# Table of defect formation energy and outward shift of the neighbours for point defects in crystals that contain germanium

The following table holds the defect formation energy and outward shift of the neighbours of 16 point defects in crystals that contain germanium. Each value was obtained from a SevenNet-0 calculation in SevenNet 0.13.0.

| crystal | crystal structure | defect | defect formation energy (eV) | mean outward shift of neighbours (Å) |
|---|---|---|---|---|
| Si3Ge2SnN8 | Pm | Si-on-Ge antisite (site 1 of 2), cell of 42 atoms | -2.42 | -0.10 |
| Si2GeC | R3m | C-on-Ge antisite, cell of 28 atoms | -1.47 | -0.39 |
| MnGeP2Se6 | – | Ge-on-P antisite, sheet, cell of 30 atoms | -0.49 | 0.16 |
| SiGe4Sn3 | Cm | Sn-on-Si antisite, −0.5% biaxial strain in the (11-20) plane, cell of 32 atoms | -0.07 | 0.17 |
| SiGe3 | P3m1 | Ge-on-Si antisite (site 1 of 3), cell of 36 atoms | -0.01 | 0.04 |
| SiGeSn2O8 | C2/m | Ge-on-Sn antisite, cell of 36 atoms | 0.07 | -0.11 |
| SrLi2HfGe2 | P-62m | Ge-on-Li antisite, cell of 36 atoms | 0.18 | 0.04 |
| Si3Ge2SnC2 | P3m1 | Ge vacancy (site 2 of 2), cell of 31 atoms | 0.43 | -0.38 |
| Ni8Si3Ge | Pm | Ni vacancy (site 6 of 8), cell of 23 atoms | 0.73 | -0.03 |
| Si3GeSnC3 | P3m1 | Ge-on-Si antisite (site 3 of 3), cell of 32 atoms | 1.07 | 0.06 |
| Ge7Sn | P3m1 | Sn vacancy, cell of 31 atoms | 1.11 | -0.42 |
| W4Si5Ge3 | Pm | W vacancy (site 4 of 4), cell of 23 atoms | 1.23 | -0.04 |
| Si3Ge2 | R3m | Ge vacancy (site 4 of 4), cell of 29 atoms | 1.56 | -0.63 |
| Sr2Ni2SiGe | Pmm2 | Si vacancy, cell of 23 atoms | 1.97 | 0.31 |
| Si11Ge | P3m1 | Si vacancy (site 1 of 11), cell of 47 atoms | 2.40 | 0.53 |
| Si2GeN4 | P2_1/m | Si vacancy (site 2 of 2), cell of 27 atoms | 11.02 | 0.16 |

At 11.02 eV, the defect formation energy of the Si vacancy in Si2GeN4 is the highest in the table. At the other end stands the Si-on-Ge antisite in Si3Ge2SnN8, with -2.42 eV. The outward shift of the neighbours does not follow the defect formation energy in any evident way. All defects considered here carry no charge. Their energies are given for exchange of atoms with the pure elements.